For 15 crystals that contain fluorine, the band gaps were calculated with LDA using SIESTA. The results are given in the table. All crystal structures were relaxed beforehand with PBE. The mean atomic mass is not a calculated result but follows directly from the chemical formula. Synthesizability is not addressed by calculations of this type, and some of these crystals are hypothetical.

```
crystal              band gap (eV)  mean atomic mass (u)
VBiN2F2 (Cmmm)                0.00                  54.3
HfCrF6 (Fm-3m)                0.00                  43.1
Li3Co4O4F3 (I4/mmm)           0.00                  27.0
Cu2NF (P-4m2)                 0.00                  40.0
K2InCoF6 (Fm-3m)              0.00                  36.6
Ba2Ru2N3F3 (Fmm2)             0.00                  57.6
KAl2MoF6 (Fm-3m)              0.00                  30.3
HfNiF6 (Fm-3m)                0.92                  43.9
YAgF4 (R-3m)                  2.19                  45.5
HfMnF6 (Fm-3m)                2.57                  43.4
CaIF (P6_3/mmc)               3.64                  62.0
Cs2ScInF6 (Fm-3m)             4.11                  54.0
KCaCO3F (P-6m2)               4.14                  22.6
K2NaScF6 (P4/mmm)             4.83                  26.0
Cs3RbF4 (Cmmm)                4.86                  70.0
```

Within this table, the band gap cannot be inferred from the mean atomic mass. The two show no clear trend. Averaged over the 3 crystals that contain nitrogen, the band gap is 0.00 eV, while the other crystals give a mean of 2.27 eV.